Calculated band gap and effective hole mass of crystals of three elements

The 8 crystals of three elements in the table below were treated with GLLB-SC in GPAW 26.7.0, and their calculated band gap and effective hole mass are listed. Prior to these calculations, all structures were relaxed with r2SCAN.

```
crystal          structure  band gap (eV)  hole mass (mₑ)
CsPbI3    cubic perovskite           2.42             0.2
Zn5HgTe6              P3m1           0.95             0.2
CsPbCl3   cubic perovskite           3.59             0.2
MgCd5S6                 Cm           2.82             0.5
HfPbO3    cubic perovskite           4.68             0.6
CaGeN2                R-3m           2.28             0.9
Ge2N2O              Cmc2_1           4.79             1.4
TiSi3O8               P3m1           6.81             1.8
```

The band gap and the effective hole mass broadly increase together across the table. This tendency is not without exceptions. CsPbCl3 has a larger band gap than CaGeN2 (3.59 eV against 2.28 eV), yet its effective hole mass is smaller (0.2 mₑ against 0.9 mₑ). The 3 crystals that contain oxygen have a mean effective hole mass of 1.3 mₑ, compared with 0.4 mₑ for the remainder.